## Effective electron mass and band gap for a set of crystals that contain selenium

This table lists 11 crystals that contain selenium with their effective electron mass and band gap. All values were calculated with WC in GPAW.

```
crystal	electron mass (mₑ)	band gap (eV)
Be3CdSe3S (R3m)	0.87	2.530
ScPSe2S2 (C2)	0.81	0.816
SiSe2 (I-42d)	0.49	2.218
Ca2MgSe3 (P-3m1)	0.41	2.074
MgPbTeSe (P3m1)	0.40	0.909
CdPbSe2 (P-4m2)	0.29	0.649
BaSe (CsCl type)	0.29	1.041
Zn3CdSe2S2 (P3m1)	0.11	0.697
MgCd2Se3 (P3m1)	0.09	0.920
BeCd2HgSe4 (Pmm2)	0.06	0.404
CdCu2SiSe4 (I-42m)	0.05	0.308
```

The largest band gap in the table belongs to Be3CdSe3S, at 2.530 eV, and the smallest to CdCu2SiSe4, at 0.308 eV. Crystals with a larger effective electron mass mostly have a larger band gap as well, though the rule does not hold for every pair. Not every pair follows this. ScPSe2S2 has a larger effective electron mass than BaSe, 0.81 mₑ against 0.29 mₑ, yet its band gap is smaller: 0.816 eV against 1.041 eV. Likewise, CdPbSe2 has a larger effective electron mass than MgCd2Se3 (0.29 mₑ and 0.09 mₑ, respectively), while its band gap is smaller than that of MgCd2Se3 (0.649 eV against 0.920 eV).